Using PBE as implemented in Quantum ESPRESSO 7.5, we computed the defect formation energy and maximum gap near the Fermi level of 9 oxygen vacancies in crystals that contain oxygen, and the table shows them side by side.

| crystal | crystal structure | defect | defect formation energy (eV) | max. gap near the Fermi level (eV) |
|---|---|---|---|---|
| SiGeO4 | P2_1 | O vacancy (site 4 of 4), cell of 23 atoms | 2.99 | 3.857 |
| W3MoO12 | Pmm2 | O vacancy (site 1 of 5), cell of 31 atoms | 3.04 | 0.612 |
| GaInCdO4 | Imma | O vacancy (next to 1 Cd, 1 Ga and 2 In), cell of 27 atoms | 3.31 | 0.403 |
| Zn4SO3 | P-43m | O vacancy, cell of 31 atoms | 3.69 | 0.892 |
| MgAl4CdO8 | F-43m | O vacancy (next to 3 Al and 1 Cd), cell of 27 atoms | 4.21 | 2.049 |
| AlInCdO4 | R3m | O vacancy (site 3 of 4), cell of 27 atoms | 5.18 | 0.522 |
| TaNO | P2_1/c | O vacancy, cell of 23 atoms | 5.31 | 1.333 |
| LaYTa2O8 | P2 | O vacancy (site 2 of 4), cell of 23 atoms | 6.49 | 2.657 |
| YScTa2O8 | P2 | O vacancy (next to 1 Ta), cell of 23 atoms | 6.57 | 2.814 |

As far as this table goes, defect formation energy and maximum gap near the Fermi level appear unrelated. The O vacancy in SiGeO4 and the O vacancy in W3MoO12 have nearly the same defect formation energy, 2.99 eV and 3.04 eV, yet their maximum gaps near the Fermi level differ clearly: 3.857 eV against 0.612 eV. Of all the crystals listed, the O vacancy in SiGeO4 has the largest maximum gap near the Fermi level (3.857 eV) and the O vacancy in GaInCdO4 the smallest maximum gap near the Fermi level (0.403 eV). The energies given are those of neutral defects, where atoms are exchanged with the pure elements.